# Crystals of four elements and their elastic constant C33 and elastic constant C13

We calculated the elastic constant C33 and elastic constant C13 of 17 crystals of four elements with MACE-MPA-0, using MACE 0.3.16, and the results are listed below.

| crystal | structure | C33 (GPa) | C13 (GPa) |
|---|---|---|---|
| K2Ca2SbAs | P4mm | 39 | 17 |
| In2CdSnO6 | P-6m2 | 72 | 61 |
| TiSnPb2O6 | I4mm | 74 | 47 |
| MgScSe2I | I-4m2 | 79 | 33 |
| Al3In2Sb4As | R3m | 88 | 28 |
| La2CoNiS6 | R-3 | 129 | 72 |
| AgAuPdSn | R-3m | 136 | 73 |
| AgSiBO4 | I-4 | 172 | 93 |
| ScNiPtSi2 | I4mm | 173 | 145 |
| Al2Ga3As2N3 | R3m | 190 | 77 |
| Mn2Co2SiGe | P-6m2 | 200 | 59 |
| Ta5NbFe2S12 | P321 | 219 | 52 |
| HfTi3Al2C2 | P3m1 | 230 | 73 |
| Sr2VBiO6 | P4/mmm | 256 | 65 |
| Ni6Ru2Si3Ge | P3m1 | 301 | 132 |
| Al3CoNiIr | P3m1 | 366 | 115 |
| Ta2NbVC2 | P3m1 | 460 | 162 |

The highest elastic constant C13 in the table belongs to Ta2NbVC2 (162 GPa). The lowest elastic constant C13 belongs to K2Ca2SbAs (17 GPa). On the whole, a higher elastic constant C33 goes with a higher elastic constant C13 in this table. Expect some exceptions. Compare Ta5NbFe2S12 with AgAuPdSn: Ta5NbFe2S12 has a higher elastic constant C33 (219 GPa versus 136 GPa), and still its elastic constant C13 of 52 GPa is lower than the 73 GPa of AgAuPdSn. Crystals that contain nickel (4 of them) have a mean elastic constant C13 of 116 GPa, whereas the other crystals average 65 GPa.